**Density and volume per atom of crystals of space group C222**

Using VASP 6.6.1 with r2SCAN, I calculated the density and volume per atom of 7 crystals of space group C222, as listed below.

```json
[
  {"crystal": "HfVIr2O8", "density (g/cm³)": 8.4, "volume per atom (Å³)": 12.220},
  {"crystal": "In8CuAg3", "density (g/cm³)": 8.3, "volume per atom (Å³)": 21.697},
  {"crystal": "Ta2MoSi6", "density (g/cm³)": 8.2, "volume per atom (Å³)": 14.075},
  {"crystal": "AuSn8Sb", "density (g/cm³)": 7.6, "volume per atom (Å³)": 27.584},
  {"crystal": "Ta2NbAl6", "density (g/cm³)": 6.8, "volume per atom (Å³)": 16.635},
  {"crystal": "AlGa5Sb6", "density (g/cm³)": 5.3, "volume per atom (Å³)": 28.975},
  {"crystal": "Y2Sc5GaN8", "density (g/cm³)": 5.0, "volume per atom (Å³)": 12.134}
]
```

I could not see any clear link between the density and the volume per atom in these results. For reference, density follows from the mean atomic mass and the volume per atom: mass in u divided by volume in Å³, then multiplied by 1.6605 for g/cm³. The smallest volume per atom belonged to Y2Sc5GaN8 (12.134 Å³) and the largest volume per atom to AlGa5Sb6 (28.975 Å³). With almost equal density, 8.4 g/cm³ for HfVIr2O8 and 8.3 g/cm³ for In8CuAg3, the two still differed clearly in volume per atom, 12.220 Å³ against 21.697 Å³.